# Computed mean nearest-neighbour distances for crystals of space group Amm2 that contain carbon

For 12 crystals of space group Amm2 that contain carbon, the mean nearest-neighbour distances given here were obtained from PBEsol calculations carried out with VASP 6.6.1. The column of mean atomic masses is taken from the formulas and does not come from the calculations.

```json
[
  {"crystal": "GaIn2W2C", "mean nearest-neighbour distance (Å)": 2.51, "mean atomic mass (u)": 113},
  {"crystal": "Au2SiCO", "mean nearest-neighbour distance (Å)": 2.00, "mean atomic mass (u)": 90},
  {"crystal": "Ge3Sn4C", "mean nearest-neighbour distance (Å)": 2.43, "mean atomic mass (u)": 88},
  {"crystal": "VW2CN2", "mean nearest-neighbour distance (Å)": 2.13, "mean atomic mass (u)": 76},
  {"crystal": "TaNb2C3", "mean nearest-neighbour distance (Å)": 2.25, "mean atomic mass (u)": 67},
  {"crystal": "TaMnC2", "mean nearest-neighbour distance (Å)": 1.86, "mean atomic mass (u)": 65},
  {"crystal": "Hf4Ti4CN7", "mean nearest-neighbour distance (Å)": 2.15, "mean atomic mass (u)": 63},
  {"crystal": "TaNbVCN2", "mean nearest-neighbour distance (Å)": 2.06, "mean atomic mass (u)": 61},
  {"crystal": "NbMnC2", "mean nearest-neighbour distance (Å)": 1.86, "mean atomic mass (u)": 43},
  {"crystal": "VMnC2", "mean nearest-neighbour distance (Å)": 1.81, "mean atomic mass (u)": 32},
  {"crystal": "CsBC7", "mean nearest-neighbour distance (Å)": 1.64, "mean atomic mass (u)": 25},
  {"crystal": "CsB3C5", "mean nearest-neighbour distance (Å)": 1.66, "mean atomic mass (u)": 25}
]
```

There is a general tendency for the mean nearest-neighbour distance to be larger in crystals whose mean atomic mass is higher. Au2SiCO and TaNb2C3 go against this: Au2SiCO has the higher mean atomic mass of the two (90 u against 67 u), yet its mean nearest-neighbour distance is smaller (2.00 Å against 2.25 Å). A further exception concerns TaMnC2 and TaNbVCN2: TaMnC2 has the higher mean atomic mass of the two, 65 u against 61 u, yet its mean nearest-neighbour distance is smaller than that of TaNbVCN2, with 1.86 Å compared with 2.06 Å. At one end of the range stands GaIn2W2C, whose mean nearest-neighbour distance of 2.51 Å is the largest in the table, and at the other end CsBC7, with 1.64 Å.